### Table of elastic constant C44, volume per atom, minimum optical phonon frequency and formation energy for crystals of space group R-3m that contain ruthenium

Here we collect 10 crystals of space group R-3m that contain ruthenium. For each, the elastic constant C44, volume per atom, minimum optical phonon frequency and formation energy were calculated with SevenNet-0, using SevenNet 0.13.0.

| crystal | C44 (GPa) | volume per atom (Å³) | min. optical phonon at Γ (cm⁻¹) | formation energy (eV/atom) |
|---|---|---|---|---|
| CoNiRu2Si8 | 10.6 | 14.2 | 26.08 | −0.4060 |
| Au4Ru | 11.1 | 17.1 | 20.00 | 0.2231 |
| Fe2NiRu | 12.9 | 11.7 | 32.28 | 0.0568 |
| CoNiPt4Ru2 | 15.7 | 14.1 | 46.89 | 0.1037 |
| CoIrRu2Si8 | 16.7 | 14.5 | 33.19 | −0.4319 |
| Al2Ru5 | 18.3 | 13.8 | 51.32 | −0.2140 |
| Co2Ni2RuSi10 | 21.8 | 13.5 | 41.90 | −0.4289 |
| Al4Ni2IrRu | 35.1 | 12.9 | 84.05 | −0.7920 |
| Al4CoNiRu2 | 42.2 | 12.7 | 100.31 | −0.6991 |
| Ga5Co2Ru3 | 51.4 | 13.3 | 75.14 | −0.3337 |

Crystals with a higher elastic constant C44 mostly have a higher minimum optical phonon frequency as well, although this is a tendency rather than a strict rule. Not every pair follows this. Although Au4Ru has a higher elastic constant C44 than CoNiRu2Si8 (11.1 GPa against 10.6 GPa), its minimum optical phonon frequency is lower (20.00 cm⁻¹ against 26.08 cm⁻¹). For the 3 crystals that contain aluminium, the mean minimum optical phonon frequency comes to 78.56 cm⁻¹. The remaining crystals average 39.35 cm⁻¹.